Films with (010) faces and their calculated ionisation energy, minimum direct gap and electron affinity

Gathered in the table are 14 films with (010) faces, together with their ionisation energy, minimum direct gap and electron affinity as calculated with SIESTA using LDA. The crystal structures used here had previously been relaxed with PBE.

| crystal | crystal structure | film | ionisation energy (eV) | minimum direct gap (eV) | electron affinity (eV) |
|---|---|---|---|---|---|
| GaIn5As6(010) | Cm | 19.5 Å | 4.94 | 0.210 | 4.73 |
| Ca4AsPI2(010) | C2/m | 6.5 Å | 3.29 | 0.657 | 2.65 |
| Si5Ge(010) | Imm2 | 11.7 Å, H-capped | 4.68 | 0.904 | 3.77 |
| Cd2HgTe2Se(010) | Imm2 | 9.2 Å | 5.42 | 1.026 | 4.39 |
| GaAlSb2(010) | Cm | 8.8 Å | 4.79 | 1.138 | 4.02 |
| Ga2Se3(010) | Cc | 12.0 Å | 5.56 | 1.152 | 4.41 |
| Al6SbAs4P(010) | Cm | 12.3 Å | 5.28 | 1.259 | 4.42 |
| Cs3ClO(010) | Pnma | 6.7 Å | 1.72 | 1.350 | 0.37 |
| ZrTiPb2O6(010) | Amm2 | 4.0 Å | 5.03 | 1.507 | 3.59 |
| Al2SbP(010) | Cm | 4.1 Å | 5.51 | 1.861 | 3.76 |
| Ta2O5(010) | Pmmn | 13.1 Å | 5.81 | 2.063 | 4.87 |
| K2TaAgS4(010) | Fddd | 6.8 Å | 5.07 | 2.351 | 2.74 |
| Li2AlGaO4(010) | C2/m | 7.2 Å | 6.14 | 2.534 | 3.62 |
| ZrO2(010) | Pca2_1 | 15.3 Å | 7.13 | 3.239 | 3.97 |

In most of these crystals a larger minimum direct gap is matched by a higher ionisation energy, although this holds as a tendency rather than a rule. A counterexample is provided by Cs3ClO(010), whose minimum direct gap is larger than that of GaIn5As6(010) (1.350 eV against 0.210 eV) while its ionisation energy is lower (1.72 eV against 4.94 eV). Averaged over the 3 crystals that contain arsenic, the minimum direct gap is 0.709 eV, while the other crystals average 1.739 eV.